## Elastic constant C33 and mean nearest-neighbour distance in crystals that contain tellurium

The table holds the elastic constant C33 and mean nearest-neighbour distance of 8 crystals that contain tellurium. All values are my own calculations with SevenNet-l3i5, run in SevenNet.

```
crystal,structure,C33 (GPa),mean nearest-neighbour distance (Å)
MnCdTe2,P312,60.7,2.9360
SnPb2TeSe2,P-3m1,59.9,3.1074
TaTeF2,P4/mmm,235.6,2.2217
ZnPbTe2,R-3m,66.8,3.0139
SnPb3Te3S,P4/mmm,101.1,3.1055
AlCdBiTe,R3m,62.0,2.7750
NaBiTeO,P4/nmm,74.2,2.7039
Eu3Te2S,P-3m1,50.5,3.1413
```

Crystals with a higher elastic constant C33 mostly have a smaller mean nearest-neighbour distance, though not without exceptions. Compare SnPb3Te3S with AlCdBiTe: the first has the higher elastic constant C33 (101.1 GPa against 62.0 GPa) and still the larger mean nearest-neighbour distance (3.1055 Å against 2.7750 Å). TaTeF2 has the highest elastic constant C33 in the table, 235.6 GPa, and Eu3Te2S the lowest, 50.5 GPa.